### Results for elemental crystals: density, density of states near the Fermi level and mean nearest-neighbour distance

The table lists the density, density of states near the Fermi level and mean nearest-neighbour distance of 10 elemental crystals, calculated with SCAN in VASP.

| crystal | structure | density (g/cm³) | DOS within 0.2 eV of the Fermi level (states/eV per atom) | mean nearest-neighbour distance (Å) |
|---|---|---|---|---|
| Mg | hcp | 1.80 | 0.393 | 3.1586 |
| Zn | hcp | 7.51 | 0.173 | 2.5774 |
| Co | fcc | 9.14 | 0.594 | 2.4743 |
| Sn | Pm-3m | 6.94 | 0.538 | 3.0510 |
| Sn | diamond | 5.59 | 0.072 | 2.8394 |
| Mo | fcc | 10.08 | 1.184 | 2.8170 |
| S | Pm-3m | 3.13 | 0.442 | 2.5708 |
| La | bcc | 6.09 | 2.709 | 3.6633 |
| Ag | R-3m | 10.50 | 0.268 | 2.8855 |
| In | fcc | 7.43 | 0.409 | 3.3113 |

Between density and density of states near the Fermi level, the values in the table reveal no clear connection. The highest density of states near the Fermi level in the table belongs to La, the lowest density of states near the Fermi level to Sn (diamond).